# Calculated Fermi velocity, degree of spin polarisation near the Fermi level and density of states near the Fermi level of crystals that contain cobalt

For 10 crystals that contain cobalt we compute the Fermi velocity, degree of spin polarisation near the Fermi level and density of states near the Fermi level with LDA in Quantum ESPRESSO 7.5. The table gives the values. Unlike the other columns, the mean atomic mass results from the formula alone.

```
crystal	structure	mean Fermi velocity (×10⁵ m/s)	degree of spin polarisation (%)	DOS within 0.2 eV of the Fermi level (states/eV per atom)	mean atomic mass (u)
In2CoNi	P4/mmm	4.23	2.80	0.6	86.82
CoIr	R-3m	4.20	4.23	1.3	125.58
MnCoAgSn	F-43m	3.60	33.95	0.8	85.11
FeCo	CsCl type	3.45	62.14	0.8	57.39
Co3Ni	Cu3Au type	2.96	71.21	1.1	58.87
CoCuAg	I4mm	2.93	72.79	1.0	76.78
CoAg	WC type	2.74	76.23	1.3	83.40
CoNi2Cu	Cmmm	2.33	70.45	1.2	59.97
TiFeCoRe	P4mm	1.83	29.30	1.3	87.21
HfCoSi	half-Heusler	1.65	9.17	1.7	88.50
```

The degree of spin polarisation near the Fermi level is highest for CoAg, at 76.23 %, and lowest for In2CoNi, at 2.80 %. In most cases a higher mean atomic mass comes with a lower degree of spin polarisation near the Fermi level. A case that does not fit is the comparison of CoAg (mean atomic mass 83.40 u, degree of spin polarisation near the Fermi level 76.23 %) with FeCo (mean atomic mass 57.39 u, degree of spin polarisation near the Fermi level 62.14 %), where the higher mean atomic mass is accompanied by a higher degree of spin polarisation near the Fermi level.